## Crystals that contain indium, transverse speed of sound, minimum direct gap, Poisson's ratio and Young's modulus

This page lists the transverse speed of sound, minimum direct gap, Poisson's ratio and Young's modulus of 7 crystals that contain indium. I calculated all values with LDA in SIESTA 5.4.2.

```
crystal	structure	transverse speed of sound (km/s)	minimum direct gap (eV)	Poisson's ratio	Young's modulus (GPa)
AlInO3	R3m	3.966	2.545	0.30	242.17
AlIn2P3	I-4m2	3.017	1.374	0.28	96.83
InS	Pnnm	2.004	1.351	0.29	56.82
In2O3	R-3c	2.968	1.185	0.34	172.18
Al2InSb3	I-4m2	2.393	0.925	0.28	71.50
AlIn2N3	I-4m2	3.268	0.734	0.32	173.41
InAlSb2	R3m	2.277	0.542	0.28	68.28
```

I see a general tendency for a higher Young's modulus to go with a higher transverse speed of sound. In2O3 does not fit the trend. Compared with AlIn2P3, its Young's modulus is higher (172.18 GPa against 96.83 GPa), while its transverse speed of sound is lower (2.968 km/s against 3.017 km/s). Of all entries, AlInO3 has the highest Young's modulus, at 242.17 GPa, and InS has the lowest, at 56.82 GPa.